### Calculated outward shift of the neighbours, defect formation energy and maximum shift of a host atom for point defects in crystals that contain selenium

Below are the outward shift of the neighbours, defect formation energy and maximum shift of a host atom of 10 point defects in crystals that contain selenium. They were calculated with MACE, using MACE-MPA-0.

```
crystal     crystal structure                                                       defect  mean outward shift of neighbours (Å)  defect formation energy (eV)  max. shift of a host atom (Å)
Bi2SeO2                I4/mmm                                  O vacancy, cell of 24 atoms                                   0.2                          3.23                          0.228
LiCrSeS                   R3m                                  S vacancy, cell of 27 atoms                                   0.2                          2.65                          0.289
PtTeSe                   P3m1                          Se-on-Pt antisite, cell of 27 atoms                                   0.2                          1.40                          0.261
LiAlCo4Se8              F-43m         Se vacancy (next to 1 Al and 3 Co), cell of 27 atoms                                   0.2                          2.78                          0.241
InBiSe3                     –  Se vacancy (next to 2 Bi and 1 In), sheet, cell of 19 atoms                                   0.0                          1.44                          0.289
Ga2Cu2SeS3                 C2                          Cu-on-Ga antisite, cell of 32 atoms                                   0.0                          1.19                          0.092
Pb4Se3S                P4/mmm   Se-on-Pb antisite (next to 4 S and 2 Se), cell of 32 atoms                                  -0.1                          2.68                          0.408
WSe2                        –                    W-on-Se antisite, sheet, cell of 36 atoms                                  -0.1                          3.52                          0.185
Nb5Se4                   I4/m                   Nb vacancy (7-fold site), cell of 26 atoms                                  -0.1                         -0.32                          0.172
Cd8Te6SeS                Pmm2                   Te vacancy (site 3 of 3), cell of 31 atoms                                  -0.1                          2.44                          0.878
```

The W-on-Se antisite in WSe2 had the highest defect formation energy in the table (3.52 eV), and the Nb vacancy in Nb5Se4 had the lowest defect formation energy (-0.32 eV). Comparing maximum shift of a host atom with defect formation energy for these crystals gave no clear tendency in either direction. Only neutral defects were considered, with energies for atoms exchanged with the pure elements.